### Crystals that contain indium, calculated maximum zone-centre phonon frequency without LO shift, density and shear modulus

Each row gives the maximum zone-centre phonon frequency without LO shift, density and shear modulus of one of 15 crystals that contain indium, as calculated with PET-OMat-S in UPET 0.3.1.

```
crystal	max. phonon at Γ, no LO shift (cm⁻¹)	density (g/cm³)	shear modulus (GPa)
InAuTe2 (P3m1)	159.0	6.754	8.80
InCuSn2 (P-6m2)	177.2	7.108	11.85
TmInFe2 (Heusler)	186.6	9.536	27.66
GaIn3Sb3As (Cm)	218.8	5.373	21.83
TaInAs (C2)	224.9	10.480	43.58
AlIn2As3 (P-3m1)	249.8	6.046	21.15
InCo2Cu (P3m1)	257.3	8.638	31.16
In2AsP (P3m1)	286.3	4.968	27.57
Sc4AlInFe2 (Pmmm)	308.1	4.982	46.89
AlIn4Sb2P3 (R3m)	320.5	4.714	23.72
Al2Ga3In3As8 (P3m1)	348.1	4.840	31.07
Al4GaInAs6 (P3m1)	369.4	4.186	36.01
Hf4In2CN (P-3m1)	611.2	11.587	80.44
Sc2AlInN4 (Cm)	626.5	5.352	119.38
YInB2N4 (Cm)	1255.7	4.555	35.88
```

As a rule, a higher shear modulus goes with a higher maximum zone-centre phonon frequency without LO shift, though not in every case. TaInAs goes against this: its shear modulus is higher than that of AlIn4Sb2P3 (43.58 GPa against 23.72 GPa), yet its maximum zone-centre phonon frequency without LO shift is lower (224.9 cm⁻¹ against 320.5 cm⁻¹). The trend fails for TmInFe2 and AlIn2As3 as well: although TmInFe2 has the higher shear modulus of the two (27.66 GPa, compared with 21.15 GPa for AlIn2As3), its maximum zone-centre phonon frequency without LO shift of 186.6 cm⁻¹ is lower than the 249.8 cm⁻¹ of AlIn2As3. Averaged over the 3 crystals that contain nitrogen, the shear modulus is 78.57 GPa. For the remaining crystals it is 27.61 GPa. Al4GaInAs6 and YInB2N4 have nearly the same shear modulus (36.01 GPa and 35.88 GPa) but clearly different maximum zone-centre phonon frequency without LO shift (369.4 cm⁻¹ and 1255.7 cm⁻¹).